### Calculated electron mean free path at 300 K and basal-plane product of resistivity and mean free path of crystals that contain copper

Below are 10 crystals that contain copper, each with its electron mean free path at 300 K and basal-plane product of resistivity and mean free path as calculated with PBEsol in the unnamed plane-wave code.

\begin{tabular}{lrrr}
\hline
crystal & structure & electron mean free path at 300 K (nm) & basal-plane product of resistivity and mean free path (×10⁻¹⁶ Ω m²) \\
\hline
TaCuIr2 & P4/mmm & 26.6 & 24.53 \\
InCuAuSb & P3m1 & 13.2 & 10.78 \\
Hf2Cu & I4/mmm & 7.9 & 15.10 \\
GaCuAg & P3m1 & 10.0 & 7.47 \\
AlCu2Ag & P4mm & 15.2 & 8.16 \\
CuPdSnSb & P3m1 & 10.2 & 9.16 \\
CuIr3 & P-6m2 & 4.2 & 5.28 \\
AlNi2Cu & P4/mmm & 21.7 & 24.04 \\
In2CuAu & P-3m1 & 11.6 & 8.39 \\
Ti2CuAg & P4/mmm & 2.8 & 5.31 \\
\hline
\end{tabular}

The longest electron mean free path at 300 K belongs to TaCuIr2 (26.6 nm), the shortest to Ti2CuAg (2.8 nm). Crystals with a larger basal-plane product of resistivity and mean free path mostly have a longer electron mean free path at 300 K as well. Counter to this tendency, the electron mean free path at 300 K of Hf2Cu (7.9 nm) is shorter than that of AlCu2Ag (15.2 nm), even though the basal-plane product of resistivity and mean free path of Hf2Cu is larger (15.10 ×10⁻¹⁶ Ω m² vs 8.16 ×10⁻¹⁶ Ω m²).